# Point defects in crystals that contain oxygen and their maximum gap near the Fermi level and defect formation energy

HSE06 calculations performed in VASP provide the maximum gap near the Fermi level and defect formation energy of the 6 point defects in crystals that contain oxygen collected here.

```
crystal       crystal structure                                             defect  max. gap near the Fermi level (eV)  defect formation energy (eV)
Y3Sc2Al3O12               Ia-3d                 Sc-on-Y antisite, cell of 80 atoms                               5.965                         0.977
Sr3GeO5                   P-43m                   O interstitial, cell of 37 atoms                               4.016                        −0.162
LiH3C3N3ClO3                R3m                        H vacancy, cell of 27 atoms                               2.910                         3.094
Pb2TeO5                    C2/m  Te-on-Pb antisite (site 2 of 2), cell of 32 atoms                               2.857                         0.051
Y2CN2O2                P6_3/mmc                        C vacancy, cell of 41 atoms                               2.773                         3.617
LaBiTeO2                   I4mm                Bi-on-La antisite, cell of 25 atoms                               1.403                         5.847
```

With 5.847 eV, the Bi-on-La antisite in LaBiTeO2 has the highest defect formation energy of all entries, whereas the defect formation energy of the O interstitial in Sr3GeO5, −0.162 eV, is the lowest. A larger maximum gap near the Fermi level is, for most entries, accompanied by a lower defect formation energy. Compared with the O interstitial in Sr3GeO5, the Sc-on-Y antisite in Y3Sc2Al3O12 combines a larger maximum gap near the Fermi level (5.965 eV versus 4.016 eV) with a higher defect formation energy (0.977 eV versus −0.162 eV), contrary to the tendency stated above. For the H vacancy in LiH3C3N3ClO3 and the Te-on-Pb antisite in Pb2TeO5, the maximum gap near the Fermi level is almost the same (2.910 eV versus 2.857 eV), whereas the defect formation energy differs clearly (3.094 eV versus 0.051 eV).